For 8 films with (100) faces, the ionisation energy, minimum direct gap and electron affinity were obtained from r2SCAN calculations carried out with GPAW, and the results are collected in the following table. The atomic positions and cell shapes had been optimized beforehand with PBE.

```
crystal        crystal structure              film  ionisation energy (eV)  minimum direct gap (eV)  electron affinity (eV)
RbAlF4(100)               P4/mbm             5.2 Å                    7.88                     6.71                   1.169
CsAlBr4(100)                Pnma            12.6 Å                    7.14                     5.09                   2.050
AlGa4P5(100)                 I-4            17.4 Å                    4.90                     1.59                   3.479
SiGe(100)                   Pnma  19.6 Å, H-capped                    4.43                     0.67                   3.753
GaAlAs2(100)              Pmn2_1             8.1 Å                    5.65                     2.06                   3.784
Pb6SeS5(100)                C2/m            19.2 Å                    4.41                     0.40                   4.008
Ga3BiAs2(100)              I-4m2             8.5 Å                    4.52                     0.50                   4.018
Al4GaP5(100)                 I-4            13.1 Å                    5.79                     1.35                   4.676
```

As a rule, those crystals whose electron affinity is larger have a minimum direct gap that is smaller. An exception is Al4GaP5(100) compared with Pb6SeS5(100). Its electron affinity is larger: 4.676 eV versus 4.008 eV. Its minimum direct gap is larger: 1.35 eV versus 0.40 eV. Of all the entries, Al4GaP5(100) shows the largest electron affinity (4.676 eV) and RbAlF4(100) the smallest (1.169 eV).